The table collects calculated minimum direct gaps for 10 crystals with the half-Heusler structure. The method was PBE0, and the program PySCF. All structures had first been relaxed with PBEsol, and the calculations were then done on them. The mean atomic mass is not a result of the calculations. It follows directly from the chemical formula.

\begin{tabular}{lrr}
\hline
crystal & minimum direct gap (eV) & mean atomic mass (u) \\
\hline
CaHF & 7.7 & 20 \\
SrHF & 7.0 & 36 \\
BaHF & 5.9 & 52 \\
TiCoSb & 3.3 & 76 \\
LiZnP & 3.1 & 34 \\
TiCoBi & 3.1 & 105 \\
VFeSb & 2.8 & 76 \\
VRuSb & 2.5 & 91 \\
HfNiGe & 2.5 & 103 \\
HfNiSn & 2.2 & 119 \\
\hline
\end{tabular}

There is a tendency for minimum direct gap and mean atomic mass to run in opposite directions: a larger minimum direct gap generally comes with a lower mean atomic mass. The tendency has exceptions. One is BaHF, which has a larger minimum direct gap than LiZnP (5.9 eV against 3.1 eV) but a mean atomic mass of 52 u, higher than the 34 u of LiZnP. Among the crystals listed, 3 contain fluorine. Their minimum direct gap averages 6.9 eV, compared with 2.8 eV for the others. In the series CaHF 7.7 eV, SrHF 7.0 eV, BaHF 5.9 eV, only one element changes, moving down its group, and the minimum direct gap falls at each step.